# Bulk modulus, maximum zone-centre phonon frequency without LO shift and elastic constant C44 of crystals that contain lead

The table lists the bulk modulus, maximum zone-centre phonon frequency without LO shift and elastic constant C44 of 12 crystals that contain lead, as calculated with PET-OMat-S in UPET 0.3.1.

```json
[
  {"crystal": "SiSn2Pb", "structure": "R3m", "bulk modulus (GPa)": 37, "max. phonon at Γ, no LO shift (cm⁻¹)": 295.0, "C44 (GPa)": 18},
  {"crystal": "Si4PbC5", "structure": "R3m", "bulk modulus (GPa)": 170, "max. phonon at Γ, no LO shift (cm⁻¹)": 898.8, "C44 (GPa)": 109},
  {"crystal": "Si7Ge2Pb", "structure": "R3m", "bulk modulus (GPa)": 69, "max. phonon at Γ, no LO shift (cm⁻¹)": 456.8, "C44 (GPa)": 30},
  {"crystal": "Si2PbC3", "structure": "I-4m2", "bulk modulus (GPa)": 163, "max. phonon at Γ, no LO shift (cm⁻¹)": 733.5, "C44 (GPa)": 112},
  {"crystal": "HgPb4Se5", "structure": "I4/mmm", "bulk modulus (GPa)": 45, "max. phonon at Γ, no LO shift (cm⁻¹)": 151.2, "C44 (GPa)": 13},
  {"crystal": "GePb3Se4", "structure": "P4/mmm", "bulk modulus (GPa)": 49, "max. phonon at Γ, no LO shift (cm⁻¹)": 153.9, "C44 (GPa)": 13},
  {"crystal": "CdPb4Te4Se", "structure": "R3m", "bulk modulus (GPa)": 37, "max. phonon at Γ, no LO shift (cm⁻¹)": 132.2, "C44 (GPa)": 17},
  {"crystal": "Pb2TeSe", "structure": "R-3m", "bulk modulus (GPa)": 45, "max. phonon at Γ, no LO shift (cm⁻¹)": 119.4, "C44 (GPa)": 32},
  {"crystal": "WMoPb2O8", "structure": "I-4", "bulk modulus (GPa)": 66, "max. phonon at Γ, no LO shift (cm⁻¹)": 853.9, "C44 (GPa)": 21},
  {"crystal": "BaMnPb2", "structure": "I4/mmm", "bulk modulus (GPa)": 25, "max. phonon at Γ, no LO shift (cm⁻¹)": 171.3, "C44 (GPa)": 8},
  {"crystal": "VGaPb2O6", "structure": "P4/mmm", "bulk modulus (GPa)": 152, "max. phonon at Γ, no LO shift (cm⁻¹)": 646.1, "C44 (GPa)": 84},
  {"crystal": "Ge2Pb3C", "structure": "P3m1", "bulk modulus (GPa)": 42, "max. phonon at Γ, no LO shift (cm⁻¹)": 415.1, "C44 (GPa)": 18}
]
```

Among the crystals listed, Si4PbC5 has the highest bulk modulus, at 170 GPa, and BaMnPb2 the lowest, at 25 GPa. Where the elastic constant C44 is higher, the bulk modulus is, as a rule, higher too.

Against this trend, the bulk modulus of SiSn2Pb (37 GPa) is lower than that of HgPb4Se5 (45 GPa), even though the elastic constant C44 of SiSn2Pb (18 GPa) is higher than that of HgPb4Se5 (13 GPa). When the 3 crystals that contain carbon are taken separately, their mean bulk modulus is 125 GPa, against 58 GPa for all others.